## Calculated gap between filled and empty levels and defect formation energy of point defects in crystals that contain gallium

For a first look at point defects in crystals that contain gallium, the table shows the gap between filled and empty levels and defect formation energy of 12 of them, as calculated with PBEsol in Quantum ESPRESSO.

| crystal | crystal structure | defect | gap between filled and empty levels (eV) | defect formation energy (eV) |
|---|---|---|---|---|
| Ga3AlN4 | Pm | Al-on-Ga antisite (site 1 of 3), cell of 32 atoms | 2.469 | -1.746 |
| Al3Ga2P5 | Imm2 | Ga-on-Al antisite (site 1 of 2), cell of 30 atoms | 1.471 | 0.348 |
| Al2GaAsP2 | Imm2 | O interstitial, cell of 31 atoms | 1.441 | -2.014 |
| Al2Ga4As3P3 | Pm | Ga-on-Al antisite (site 2 of 2), cell of 24 atoms | 1.108 | 0.316 |
| AlGa4In3P8 | Pm | Ga-on-In antisite (site 1 of 3), cell of 32 atoms | 0.983 | -0.434 |
| CrGaO3 | R3c | O vacancy, cell of 39 atoms | 0.525 | 4.801 |
| Ga2CdSe4 | I-4 | Ga vacancy (site 1 of 2), cell of 34 atoms | 0.238 | 3.317 |
| GaInN2 | P3m1 | In-on-Ga antisite (site 1 of 4), cell of 48 atoms | 0.155 | 0.936 |
| Ga5SbAs4 | Cm | Sb-on-As antisite (site 2 of 4), cell of 30 atoms | 0.142 | 0.447 |
| Al3GaAs2P2 | Pm | P-on-Al antisite (site 3 of 3), cell of 32 atoms | 0.098 | 2.852 |
| AlGaIn2P4 | P3m1 | Ga interstitial, cell of 33 atoms | 0.000 | 2.282 |
| Al2Ga2SbAs3 | R3m | Ga vacancy (next to 4 As), cell of 31 atoms | 0.000 | 2.772 |

The 8 crystals that contain aluminium have a mean gap between filled and empty levels of 0.946 eV. For the others, the mean is 0.265 eV. The defect formation energy and the gap between filled and empty levels tend to move in opposite directions: where the defect formation energy is higher, the gap between filled and empty levels is mostly smaller. The O vacancy in CrGaO3 and the Ga interstitial in AlGaIn2P4 go against this. With 4.801 eV, the O vacancy in CrGaO3 has the higher defect formation energy (for the Ga interstitial in AlGaIn2P4 it is 2.282 eV), but the gap between filled and empty levels of the O vacancy in CrGaO3, 0.525 eV, is larger than that of the Ga interstitial in AlGaIn2P4, 0.000 eV.

The defects are neutral. Their energies assume that atoms are exchanged with the pure elements.